Properties of crystals that contain oxygen: band gap and mean nearest-neighbour distance

Calculations with optB88-vdW, performed in SIESTA 5.4.2, provide the band gap and mean nearest-neighbour distance of the 11 crystals that contain oxygen shown below.

```
crystal             band gap (eV)  mean nearest-neighbour distance (Å)
Sc2NiSnO6 (P-6m2)            0.00                                2.007
TiTaN2O (Fmmm)               0.00                                2.036
InAuO (Pma2)                 0.00                                2.137
CuSnO2 (P4mm)                0.00                                2.062
In2O (Pn-3m)                 0.00                                2.266
LaTaN2O (Fmmm)               0.65                                2.161
Ba2TiSnO6 (P4/mmm)           1.82                                2.191
CaO (rock salt)              3.67                                2.409
ZrO2 (Pca2_1)                3.72                                2.081
MgO (rock salt)              4.51                                2.131
SiO2 (rutile)                4.93                                1.787
```

For the crystals listed, the mean nearest-neighbour distance varies without any clear dependence on the band gap.